# Crystals of space group C2/m compared by mean nearest-neighbour distance, effective electron mass, formation energy and band gap

The table lists mean nearest-neighbour distance, effective electron mass, formation energy and band gap for 7 crystals of space group C2/m, all computed with PBEsol in GPAW 26.7.0.

```
crystal       mean nearest-neighbour distance (Å)  electron mass (mₑ)  formation energy (eV/atom)  band gap (eV)
CaMgCdO3                                   2.1301                0.32                       -2.17            1.7
Ba3Ta4Pb3S16                               2.4189                0.91                       -1.07            1.7
Sr2TaAlS6                                  2.4956                0.43                       -1.44            0.6
Rb2CaHfSe4                                 2.8753                0.47                       -1.49            0.9
LaAgW2O8                                   1.9164                1.42                       -2.29            2.8
SrCaCd4P4                                  2.6792                0.10                       -0.60            0.8
Si3SnO8                                    1.8119                0.37                       -2.40            3.3
```

Si3SnO8 tops the table in band gap with 3.3 eV, while Sr2TaAlS6 sits at the bottom with 0.6 eV. The mean nearest-neighbour distance and the band gap tend to move in opposite directions: larger mean nearest-neighbour distance, smaller band gap. One exception is Rb2CaHfSe4. Its mean nearest-neighbour distance is larger than that of Sr2TaAlS6 (2.8753 Å vs 2.4956 Å), but its band gap is larger (0.9 eV vs 0.6 eV). Averaged over the 3 crystals that contain oxygen, the band gap is 2.6 eV, against 1.0 eV for the rest.